The table gives calculated minimum direct gap and effective hole mass for 12 crystals that contain phosphorus. The calculations were done in CP2K at the PBE level.

```
crystal           minimum direct gap (eV)  hole mass (mₑ)
AlGa3InP5 (Imm2)                      1.4           0.234
Sn3PO4F3 (R3)                         4.0           3.348
GaBP2 (R3m)                           1.1           0.259
AlIn3P4 (Amm2)                        0.9           0.170
Al4AsP3 (P-4m2)                       1.6           0.334
Ta2NbPO10 (Pm)                        1.3           1.954
Al3In2P5 (R3m)                        1.6           0.282
AlInB2P4 (Amm2)                       0.4           0.279
AlGaBP3 (C222_1)                      1.4           0.313
B4PN3 (Cm)                            2.1           0.362
Al2Ga3As4P (R3m)                      0.8           0.130
AlInP2 (Pmn2_1)                       1.4           0.290
```

Sn3PO4F3 comes out with the largest minimum direct gap in the table, 4.0 eV, while AlInB2P4 has the smallest, 0.4 eV. When we compare the effective hole mass with the minimum direct gap, we see that a larger effective hole mass usually comes with a larger minimum direct gap. This does not hold for Ta2NbPO10 and Al3In2P5, though: the effective hole mass of Ta2NbPO10 is larger (1.954 mₑ compared with 0.282 mₑ), yet its minimum direct gap is smaller than that of Al3In2P5 (1.3 eV compared with 1.6 eV). For the 8 crystals in the table that contain aluminium, the mean minimum direct gap comes to 1.2 eV. For all the others it is 2.1 eV.